Table of effective hole mass and effective electron mass for crystals of space group Pm

The effective hole mass and effective electron mass of 10 crystals of space group Pm were calculated with GLLB-SC, using GPAW, and are collected in the table. Before these calculations, the structures were relaxed with PBEsol. The mean atomic mass needs no calculation beyond the formula itself.

| crystal | mean atomic mass (u) | hole mass (mₑ) | electron mass (mₑ) |
|---|---|---|---|
| Zr2HfTiO8 | 44.7 | 4.077 | 1.67 |
| TaNbSb2O10 | 48.4 | 2.691 | 0.58 |
| ZrHfGeSnO8 | 49.1 | 2.428 | 0.44 |
| ZrSi4GeN8 | 27.7 | 1.584 | 0.60 |
| MgZnO2 | 30.4 | 1.229 | 0.36 |
| Cd4SeS3 | 78.1 | 0.395 | 0.15 |
| Zn8Cd2TeSeS8 | 60.5 | 0.366 | 0.18 |
| Zn6Cd2TeSeS6 | 63.5 | 0.359 | 0.18 |
| Cd3HgSeS3 | 89.1 | 0.295 | 0.11 |
| ZnCdHg2S4 | 88.4 | 0.287 | 0.11 |

There is a general tendency for the effective electron mass to increase with the effective hole mass. The tendency does not hold for Cd4SeS3 and Zn6Cd2TeSeS6. Although Cd4SeS3 has the larger effective hole mass of the two (0.395 mₑ, 0.359 mₑ), its effective electron mass of 0.15 mₑ is smaller than the 0.18 mₑ of Zn6Cd2TeSeS6. For the 5 crystals that contain sulfur, the mean effective hole mass is 0.340 mₑ. The remaining crystals give 2.402 mₑ. Of all the entries, Zr2HfTiO8 has the largest effective hole mass, at 4.077 mₑ. The smallest is that of ZnCdHg2S4, at 0.287 mₑ.